The following table collects calculated work function and density of states near the Fermi level for 11 films with (110) faces. We obtain them with PBE in SIESTA. PBEsol provides the relaxed crystal structures that these calculations start from.

```
crystal         crystal structure    film  work function (eV)  DOS within 0.2 eV of the Fermi level (states/eV per atom)
Zr2HfN3(110)               I4/mmm   4.5 Å                 1.8                                                      0.398
LaSe(110)               rock salt  12.8 Å                 2.1                                                      0.547
NiMo(110)                  P4/mmm   5.5 Å                 3.9                                                      1.224
NiSi2(110)               fluorite   3.8 Å                 4.3                                                      0.312
ZnCoRuGe(110)               F-43m   8.2 Å                 4.5                                                      0.910
Fe2CoPd(110)               P4/mmm   5.7 Å                 4.5                                                      0.641
CoNiCu(110)                  I4mm   7.0 Å                 4.5                                                      1.062
Al3Ni2Au3(110)               P4mm  11.5 Å                 4.5                                                      0.443
FeCo2Ge(110)              Heusler   8.0 Å                 4.5                                                      0.521
Ti2SnBrN3(110)             P4/mmm   6.5 Å                 4.7                                                      0.311
NiCuSe2S2(110)               P2/m   8.7 Å                 4.9                                                      0.590
```

The work function does not follow the density of states near the Fermi level in any clear way here. The lowest density of states near the Fermi level belongs to Ti2SnBrN3(110) (0.311 states/eV per atom), the highest density of states near the Fermi level to NiMo(110) (1.224 states/eV per atom).